**Point defects in crystals that contain gold: computed change in volume per atom and distance to the site's neighbours**

Listed are 16 point defects in crystals that contain gold with their change in volume per atom and distance to the site's neighbours, all calculated with SevenNet-0 as implemented in SevenNet.

```
crystal      crystal structure                                            defect  change in volume (%)  mean distance to neighbours (Å)
La2AuPt                   Amm2                                            25% Sr                 0.769                           3.1997
AuSn                 NiAs type                        Na-doped, cell of 32 atoms                -0.090                           3.0274
Li4GaAu2Pb                 R3m                        Sn-doped, cell of 32 atoms                -1.308                           3.0168
Nb3Au2                  I4/mmm                        Cu-doped, cell of 25 atoms                -1.283                           2.9965
LaInAu                   P-62m                        Cu-doped, cell of 27 atoms                -0.942                           2.9712
CuAuSn2                   P3m1                                          5.56% Bi                 0.814                           2.9346
Au5Sn                      R32                        Co-doped, cell of 24 atoms                -2.889                           2.9052
Sr2AlGa3Au4               C222                        In-doped, cell of 30 atoms                 1.933                           2.8993
CuAu2Pd3Sn6              P-3m1                                          16.7% Ga                 0.064                           2.8742
AuPd                      R-3m  25% Ag, +0.8% biaxial strain in the (0001) plane                -0.177                           2.8559
CuAu2Sn3                 P-3m1                                            25% Ag                 0.456                           2.8513
GaAu                      Pnma                                          12.5% Pt                -1.263                           2.8081
Cu5AuSn6                 P-3m1                                          5.56% Sb                 0.116                           2.7876
Co2AuSn                   Pmmm   12.5% In, +1% biaxial strain in the (100) plane                 0.609                           2.7574
Ni2CuAuSn4                P2/m                        Li-doped, cell of 32 atoms                 1.238                           2.7007
LiGaAu            half-Heusler                                          12.5% Cu                -1.112                           2.6440
```

Knowing the distance to the site's neighbours of a crystal here says little about its change in volume per atom. Similar distances to the site's neighbours (2.9052 Å for Co-doped Au5Sn, 2.8993 Å for In-doped Sr2AlGa3Au4) come here with clearly different changes in volume per atom, -2.889 % and 1.933 %. La2AuPt with 25% Sr has the largest distance to the site's neighbours in the table (3.1997 Å), and LiGaAu with 12.5% Cu has the smallest distance to the site's neighbours (2.6440 Å).